The table lists the mean nearest-neighbour distance, maximum zone-centre phonon frequency without LO shift and Young's modulus of 21 crystals of three elements, all calculated with rigid-ion Morse in LAMMPS 22 Jul 2025.

| crystal | structure | mean nearest-neighbour distance (Å) | max. phonon at Γ, no LO shift (cm⁻¹) | Young's modulus (GPa) |
|---|---|---|---|---|
| Zr3GeO8 | P2/m | 2.01 | 943.9 | 312.02 |
| MgNi2O3 | P-3m1 | 2.10 | 713.6 | 276.55 |
| Co2Ni3O5 | R-3m | 2.10 | 706.2 | 266.94 |
| Mg4Zn3O7 | Imm2 | 2.09 | 694.1 | 264.63 |
| CaTiO3 | cubic perovskite | 2.08 | 751.6 | 263.38 |
| Zn2SiO4 | Pbam | 1.86 | 902.0 | 240.70 |
| MgCo3O4 | P4/mmm | 2.12 | 641.2 | 240.47 |
| ZnGe2O5 | Cmcm | 1.82 | 942.3 | 232.45 |
| ZrTiO4 | I-4m2 | 1.97 | 939.1 | 203.51 |
| Sc2SnO5 | Cmcm | 2.03 | 860.4 | 185.94 |
| ZrSi2O6 | C2/c | 1.65 | 1031.8 | 178.86 |
| SrCa4O5 | C2/m | 2.39 | 531.4 | 150.45 |
| Ca2ZnO3 | P-3m1 | 2.27 | 634.5 | 143.65 |
| SrMgO2 | P4/mmm | 2.41 | 585.4 | 138.33 |
| BaSiO3 | Amm2 | 1.85 | 852.7 | 126.68 |
| Ba2SnO4 | I4/mmm | 2.24 | 680.8 | 125.81 |
| Li8GeO6 | R-3 | 1.95 | 795.1 | 113.10 |
| MgZn5O6 | R3 | 1.96 | 652.5 | 103.39 |
| MgZnO2 | Pmc2_1 | 1.97 | 641.3 | 94.60 |
| MgCo7O8 | P3m1 | 1.98 | 656.0 | 91.01 |
| Ti2GeO6 | C222 | 1.74 | 1005.7 | 52.40 |

The maximum zone-centre phonon frequency without LO shift ranges from 531.4 cm⁻¹ for SrCa4O5 up to 1031.8 cm⁻¹ for ZrSi2O6. The mean nearest-neighbour distance and the maximum zone-centre phonon frequency without LO shift largely run against each other: a larger mean nearest-neighbour distance usually comes with a lower maximum zone-centre phonon frequency without LO shift.

MgNi2O3 and MgZnO2 provide a counterexample. The mean nearest-neighbour distance of MgNi2O3 is larger (2.10 Å against 1.97 Å), but the maximum zone-centre phonon frequency without LO shift of MgNi2O3 is higher (713.6 cm⁻¹ against 641.3 cm⁻¹). Although the mean nearest-neighbour distance of ZrTiO4 (1.97 Å) is close to that of MgZn5O6 (1.96 Å), their maximum zone-centre phonon frequencies without LO shift differ clearly: 939.1 cm⁻¹ against 652.5 cm⁻¹.